Computed with rev-vdW-DF2 (VASP 6.6.1): density and volume per atom for 9 crystals that contain tantalum. The mean atomic mass is not a computed result, it follows from the formula.

| crystal | structure | density (g/cm³) | volume per atom (Å³) | mean atomic mass (u) |
|---|---|---|---|---|
| TaTlSe4 | P-6m2 | 8.143 | 23.83 | 117 |
| TaMo3Te5Se3 | P3m1 | 7.832 | 23.74 | 112 |
| Ta2WMoSe8 | Imm2 | 8.264 | 21.32 | 106 |
| Ta2Al3Ir | P6_3/mmc | 11.464 | 15.33 | 106 |
| ZrHfTa2Se8 | P2/m | 7.540 | 23.19 | 105 |
| TaSnSe2S2 | P3m1 | 6.420 | 22.49 | 87 |
| Ta3NbC4 | I4/mmm | 12.684 | 11.19 | 85 |
| TaAl3 | I4/mmm | 6.883 | 15.80 | 65 |
| TaSi7Ge4C4 | P3m1 | 4.989 | 14.90 | 45 |

The mean atomic mass and the volume per atom tend to move together: higher mean atomic mass, larger volume per atom. One exception is Ta2Al3Ir. Its mean atomic mass is higher than that of TaSnSe2S2 (106 u vs 87 u), but its volume per atom is smaller (15.33 Å³ vs 22.49 Å³). At 23.83 Å³, the volume per atom of TaTlSe4 is the largest here. The volume per atom of Ta3NbC4, 11.19 Å³, is the smallest.